# Calculated formation energy and volume per atom for crystals of space group P3m1

The rows hold 14 crystals of space group P3m1. Their formation energy and volume per atom are calculated values, obtained with LDA in Quantum ESPRESSO 7.5. Mean atomic masses follow from the formulas. They are not results of the calculations.

| crystal | formation energy (eV/atom) | mean atomic mass (u) | volume per atom (Å³) |
|---|---|---|---|
| Al5GaPN5 | -1.2975 | 25 | 11.54 |
| YAlN2 | -1.5215 | 36 | 13.78 |
| NbSiC2 | 0.1483 | 36 | 11.93 |
| CdCuO2 | -0.7994 | 52 | 12.90 |
| TiSeS | -1.3271 | 53 | 18.60 |
| GaIn2P3 | -0.2480 | 65 | 22.97 |
| ZrHfMoN3 | -1.5722 | 68 | 10.75 |
| In3P2N | -0.0486 | 70 | 21.14 |
| In3AsP2 | -0.2034 | 80 | 25.52 |
| Cd6Te2SeS3 | -0.4994 | 92 | 27.38 |
| InCuPd | -0.2829 | 95 | 14.85 |
| In2SbP | -0.0833 | 96 | 28.86 |
| Hg6SeS5 | -0.2233 | 120 | 25.18 |
| Hg3Te2S | -0.1147 | 148 | 30.51 |

The volume per atom of Hg3Te2S is the largest here, at 30.51 Å³. That of ZrHfMoN3 is the smallest, at 10.75 Å³. Where the mean atomic mass is higher, the volume per atom is mostly larger too. ZrHfMoN3 breaks the tendency. With 68 u, its mean atomic mass is higher than the 36 u of YAlN2. Its volume per atom of 10.75 Å³ is smaller than the 13.78 Å³ of YAlN2. The mean volume per atom is 25.42 Å³ for the 4 crystals that contain sulfur, and 17.42 Å³ for the rest. In mean atomic mass, InCuPd and In2SbP are close, at 95 u and 96 u. In volume per atom they are far apart, at 14.85 Å³ and 28.86 Å³.